The table below lists the outward shift of the neighbours, defect formation energy and maximum shift of a host atom of 13 nitrogen vacancies, all calculated with PBE in Quantum ESPRESSO 7.5.

| crystal | crystal structure | defect | mean outward shift of neighbours (Å) | defect formation energy (eV) | max. shift of a host atom (Å) |
|---|---|---|---|---|---|
| GaIn5N6 | P3m1 | N vacancy (site 1 of 6), cell of 35 atoms | -0.036 | 1.6 | 0.179 |
| WMoN2 | P3m1 | N vacancy (site 4 of 4), −2% biaxial strain in the (0001) plane, cell of 31 atoms | -0.019 | 0.9 | 0.058 |
| TaW2N3 | P-6m2 | N vacancy (next to 3 Ta and 3 W), cell of 23 atoms | -0.019 | 1.4 | 0.068 |
| GaN | wurtzite | N vacancy, +3.6% biaxial strain in the (0001) plane, cell of 35 atoms | -0.013 | 3.4 | 0.143 |
| Ga3InN4 | Pm | N vacancy (site 3 of 4), cell of 31 atoms | -0.013 | 2.6 | 0.369 |
| Zr2TiN3 | P-3m1 | N vacancy (next to 6 Zr), cell of 23 atoms | 0.036 | 3.2 | 0.036 |
| Zr2HfCN2 | P3m1 | N vacancy (next to 3 Hf and 3 Zr), cell of 23 atoms | 0.050 | 3.2 | 0.055 |
| Ti2AlN | P6_3/mmc | N vacancy, cell of 31 atoms | 0.057 | 4.5 | 0.058 |
| YN | rock salt | N vacancy, cell of 31 atoms | 0.077 | -0.2 | 0.077 |
| Ti2CN | R-3m | N vacancy, cell of 27 atoms | 0.083 | 2.3 | 0.087 |
| ScN | rock salt | N vacancy, cell of 53 atoms | 0.084 | -0.7 | 0.084 |
| Si2Ge3SnN8 | Pm | N vacancy (site 8 of 8), cell of 27 atoms | 0.090 | 1.6 | 0.188 |
| YSc2In2N5 | R3m | N vacancy (next to 6 Sc), cell of 29 atoms | 0.120 | 3.4 | 0.125 |

The maximum shift of a host atom and the outward shift of the neighbours don't appear to be related in any obvious way here. The largest outward shift of the neighbours here belongs to the N vacancy in YSc2In2N5, at 0.120 Å. The smallest outward shift of the neighbours belongs to the N vacancy in GaIn5N6, at -0.036 Å. These are neutral defects, with energies given for atom exchange with the pure elements.